Listed below are 12 crystals of four elements with their volume per atom, formation energy and density, as computed with PBE in Quantum ESPRESSO.

```
crystal      structure  volume per atom (Å³)  formation energy (eV/atom)  density (g/cm³)
K4Ag2AsP          C2/m                 29.95                     -0.3855             3.31
Zr2Pt2SiGe3         Pm                 17.78                     -0.5909             9.56
SrZr2PbO6         Pmm2                 14.78                     -2.8477             6.44
AlGaIn6N8           Cm                 14.67                     -0.1234             6.35
CaSn2PbO6         Amm2                 13.65                     -1.7459             7.07
Sr2ZrRuO6         I4/m                 13.26                     -2.5508             5.81
KLaRu2O6          Amm2                 12.51                     -1.6474             6.32
BaTiB2O6           R-3                 12.35                     -2.8147             4.07
Nb6SiC2N3         Amm2                 12.18                     -0.5188             7.40
HfNbCr2N2         P4mm                 11.60                     -0.9344             9.62
HfAl2PbO6         Imm2                 10.88                     -2.5763             8.18
InB4PN4            R3m                  8.84                     -0.1744             4.61
```

Of the crystals listed, K4Ag2AsP has the largest volume per atom (29.95 Å³) and InB4PN4 the smallest (8.84 Å³). No clear relation between the density and the volume per atom is apparent in the table. The relation used is density = 1.6605 × (mean atomic mass / volume per atom), where the mass is in u, the volume in Å³ and the density in g/cm³.